The table below lists the density of states near the Fermi level and substitution energy of 6 point defects in crystals that contain selenium. All values were calculated with optB88-vdW in CP2K.

```
crystal    crystal structure                                                               defect  DOS within 0.4 eV of the Fermi level (states/eV per atom)  substitution energy (eV)
ZrTiSe4                 P2/m  Bi-doped, +2.4% biaxial strain in the (100) plane, cell of 24 atoms                                                       0.22                       4.2
NbSnSe2S2               P3m1                                           Ta-doped, cell of 24 atoms                                                       0.39                      -0.1
PtSnSe4                 P2/m                                           Zr-doped, cell of 24 atoms                                                       0.16                      -2.5
PdTeSe                  P3m1                                            C-doped, cell of 27 atoms                                                       0.50                       4.5
TaWTe2Se2               P3m1                                           Cl-doped, cell of 24 atoms                                                       0.48                       0.3
HfTaSe4                P-3m1                                            S-doped, cell of 24 atoms                                                       0.35                      -0.7
```

The substitution energy spans a range from -2.5 eV for Zr-doped PtSnSe4 up to 4.5 eV for C-doped PdTeSe, which mark the lowest and highest values in the set. There is a general tendency for a higher substitution energy to go with a higher density of states near the Fermi level. Do not expect it to hold for every pair. The trend does not hold for Bi-doped ZrTiSe4 compared with Ta-doped NbSnSe2S2. Although Bi-doped ZrTiSe4 has the higher substitution energy, 4.2 eV against -0.1 eV, its density of states near the Fermi level of 0.22 states/eV per atom is lower than the 0.39 states/eV per atom of Ta-doped NbSnSe2S2.

Defect energies are given for neutral defects, with atoms exchanged with the pure elements.